The values in the table below are the band gap, density and volume per atom of 14 crystals that contain beryllium, calculated with PBE using the unnamed plane-wave code.

| crystal | structure | band gap (eV) | density (g/cm³) | volume per atom (Å³) |
|---|---|---|---|---|
| Ti2MnBe | Heusler | 0.000 | 5.1 | 13.1 |
| KBe2BO3F2 | R32 | 6.011 | 2.3 | 12.5 |
| HfBeSi | P6_3/mmc | 0.000 | 8.4 | 14.2 |
| CaBe2P2 | P-3m1 | 0.737 | 2.5 | 16.0 |
| Be12Ni | I4/mmm | 0.000 | 2.6 | 8.2 |
| TiBeCo2 | Heusler | 0.000 | 6.7 | 10.9 |
| Zn6Be4Te6SeS3 | Pm | 0.534 | 4.8 | 23.4 |
| Be3HgO4 | Amm2 | 1.244 | 6.0 | 10.1 |
| MgBe8CdCu2 | P-4m2 | 0.000 | 4.5 | 10.4 |
| Be3CdO4 | Amm2 | 2.291 | 4.4 | 9.7 |
| CaBe3O4 | P-62c | 3.902 | 2.7 | 10.0 |
| Be4CdCu | F-43m | 0.000 | 5.6 | 10.5 |
| SrBe3O4 | P-62c | 4.124 | 3.6 | 10.4 |
| HfBe5 | P6/mmm | 0.000 | 6.1 | 10.2 |

I looked for a link between the density and the volume per atom, but within this table there is none that stands out. To get the density, divide the mean atomic mass by the volume per atom. Taking the mass in u and the volume in Å³, the result times 1.6605 is the density in g/cm³.

Band gaps calculated with PBE are usually smaller than the measured ones.